The following table brings together 9 films with (100) faces, with mean nearest-neighbour distance, density of states near the Fermi level and work function for each, as calculated with r2SCAN+D3(BJ)-ATM in the unnamed program.

| crystal | crystal structure | film | mean nearest-neighbour distance (Å) | DOS within 0.2 eV of the Fermi level (states/eV per atom) | work function (eV) |
|---|---|---|---|---|---|
| Ti3MoSi2C6(100) | C2 | 4.8 Å | 1.86 | 0.27 | 4.24 |
| Ti4O5(100) | I4/m | 6.6 Å | 1.97 | 0.33 | 2.18 |
| LaTiO3(100) | Pnma | 11.2 Å | 2.05 | 0.42 | 2.74 |
| TiIrO4(100) | Cmmm | 12.7 Å | 1.91 | 0.44 | 5.99 |
| ZrPd7As2(100) | I4/mmm | 8.1 Å | 2.54 | 0.45 | 4.53 |
| HfTiSi3Ge(100) | C2 | 6.5 Å | 2.54 | 0.49 | 4.15 |
| NbSiAs(100) | P4/nmm | 6.9 Å | 2.56 | 0.50 | 4.46 |
| TiAl2(100) | Cmmm | 3.9 Å | 2.76 | 0.67 | 4.22 |
| TiGe2(100) | Fddd | 6.2 Å | 2.53 | 0.75 | 4.10 |

At one end of the range stands TiAl2(100), whose mean nearest-neighbour distance of 2.76 Å is the largest here. At the other end is Ti3MoSi2C6(100), with 1.86 Å. Broadly speaking, a higher density of states near the Fermi level goes hand in hand with a larger mean nearest-neighbour distance in this table. The comparison between TiGe2(100) and NbSiAs(100) breaks the pattern. The density of states near the Fermi level is 0.75 states/eV per atom for TiGe2(100) and 0.50 states/eV per atom for NbSiAs(100), but the mean nearest-neighbour distance of TiGe2(100), 2.53 Å, is smaller than the 2.56 Å found for NbSiAs(100).